# Surface energy and mean nearest-neighbour distance of films with (110) faces

We start with a table of 14 films with (110) faces. Its columns show the surface energy and mean nearest-neighbour distance, each calculated with LAMMPS 22 Jul 2025 at the EAM level.

\begin{tabular}{lrrrr}
\hline
crystal & crystal structure & film & surface energy (J/m²) & mean nearest-neighbour distance (Å) \\
\hline
CoCuAuPt(110) & Pmm2 & 4.4 Å & 1.8 & 2.552 \\
CoCu3(110) & Pmmm & 6.1 Å & 1.6 & 2.504 \\
Nb(110) & bcc & 13.9 Å & 2.0 & 2.801 \\
CoNi2Pd2(110) & I4mm & 3.7 Å & 1.8 & 2.503 \\
Al2CoNi(110) & P4/mmm & 8.0 Å & 2.4 & 2.434 \\
AlNi(110) & CsCl type & 8.0 Å & 1.9 & 2.444 \\
Ta2CoMo(110) & Heusler & 6.7 Å & 2.0 & 2.663 \\
V(110) & bcc & 10.6 Å & 2.1 & 2.590 \\
Fe(110) & bcc & 22.0 Å & 1.4 & 2.475 \\
AlCu(110) & P4/mmm & 15.8 Å & 1.4 & 2.582 \\
NiCu2Ag(110) & P4mm & 3.8 Å & 1.4 & 2.509 \\
FeCo(110) & CsCl type & 4.0 Å & 1.8 & 2.427 \\
FePt(110) & P4/mmm & 11.4 Å & 2.7 & 2.590 \\
Ni3Pt(110) & P4/mmm & 7.4 Å & 2.2 & 2.490 \\
\hline
\end{tabular}

Of the crystals in the table, Nb(110) has the largest mean nearest-neighbour distance, at 2.801 Å, and FeCo(110) has the smallest, at 2.427 Å. If you compare the mean nearest-neighbour distance with the surface energy, you will not find any clear pattern here. The mean nearest-neighbour distance of Al2CoNi(110) is 2.434 Å, very close to the 2.427 Å of FeCo(110). Their surface energy, on the other hand, is quite different, at 2.4 J/m² and 1.8 J/m².